The distance to the site's neighbours, change in volume per atom and substitution energy in this table belong to 14 lead-doped crystals that contain carbon and result from calculations with PET-OMat-S in UPET.

| crystal | crystal structure | defect | mean distance to neighbours (Å) | change in volume (%) | substitution energy (eV) |
|---|---|---|---|---|---|
| NaIn2TlC2 | P-6m2 | Pb-doped, cell of 24 atoms | 3.6270 | -0.54 | 0.25 |
| Zr4CdSnC2 | P-6m2 | Pb-doped, cell of 32 atoms | 3.2556 | 0.44 | 0.53 |
| Si3GeSnC3 | P3m1 | Pb-doped, cell of 32 atoms | 2.7849 | 1.21 | 1.24 |
| ZrNbC2 | P4/mmm | Pb-doped, cell of 32 atoms | 2.3754 | 1.42 | 8.08 |
| TaNbC2 | P4/mmm | Pb-doped, cell of 32 atoms | 2.3524 | 2.63 | 7.69 |
| Cr2AlC | P6_3/mmc | Pb-doped, cell of 32 atoms | 2.8256 | 3.02 | 2.37 |
| ZrHfCN | R3m | Pb-doped, cell of 28 atoms | 2.5234 | 3.05 | 7.28 |
| TaNb2C3 | P-3m1 | Pb-doped, cell of 24 atoms | 2.3672 | 3.20 | 7.57 |
| Hf2Ta3NbC6 | P2/m | Pb-doped, cell of 24 atoms | 2.3907 | 3.35 | 7.59 |
| Ti5C2N3 | C2/m | Pb-doped, cell of 30 atoms | 2.2837 | 3.42 | 9.15 |
| Zr2HfCN2 | P3m1 | Pb-doped, cell of 24 atoms | 2.5000 | 3.59 | 6.45 |
| Hf2Nb2CN3 | Pm | Pb-doped, cell of 32 atoms | 2.4750 | 3.63 | 6.07 |
| Ti2CN | R-3m | Pb-doped, cell of 28 atoms | 2.2776 | 3.82 | 8.98 |
| Ti6CN5 | Cmmm | Pb-doped, cell of 24 atoms | 2.3588 | 6.68 | 8.83 |

As the distance to the site's neighbours rises, the substitution energy tends to fall. Pb-doped ZrHfCN and Pb-doped Hf2Nb2CN3 go against the tendency. The distance to the site's neighbours of Pb-doped ZrHfCN is larger (2.5234 Å, compared with 2.4750 Å), and still its substitution energy is higher: 7.28 eV compared with 6.07 eV.

For the defect energies, we use neutral defects and exchange atoms with the pure elements.